Results for crystals of space group P3m1 that contain sulfur: formation energy, band gap and lattice parameter a

The following table holds formation energy, band gap and lattice parameter a of 9 crystals of space group P3m1 that contain sulfur, as computed with WC in SIESTA.

\begin{tabular}{lrrr}
\hline
crystal & formation energy (eV/atom) & band gap (eV) & a (Å) \\
\hline
ScCuS2 & -1.451 & 0.8 & 3.71 \\
LuCuS2 & -1.476 & 1.2 & 3.82 \\
MgCd2Se2S & -0.834 & 0.3 & 3.90 \\
MgZn2CdS4 & -0.918 & 1.7 & 3.94 \\
CdZnS2 & -0.712 & 1.5 & 3.96 \\
MgZnCdS3 & -0.961 & 1.8 & 3.98 \\
Zn3Hg3SeS5 & -0.455 & 0.0 & 4.00 \\
CdPbS2 & -0.511 & 1.0 & 4.16 \\
Cd3HgTe2S2 & -0.382 & 0.0 & 4.34 \\
\hline
\end{tabular}

The table shows the lattice parameter a mostly following the formation energy: higher formation energy, larger lattice parameter a. Not every pair follows the pattern. For MgCd2Se2S and MgZnCdS3, the formation energies are -0.834 eV/atom and -0.961 eV/atom, so MgCd2Se2S has the higher formation energy, yet the lattice parameters a are 3.90 Å and 3.98 Å, and the lattice parameter a of MgCd2Se2S is the smaller one. Among these crystals, Cd3HgTe2S2 shows the largest lattice parameter a (4.34 Å), while ScCuS2 shows the smallest (3.71 Å). We split the table: 6 crystals contain cadmium and average 4.05 Å for the lattice parameter a, the remaining ones 3.84 Å.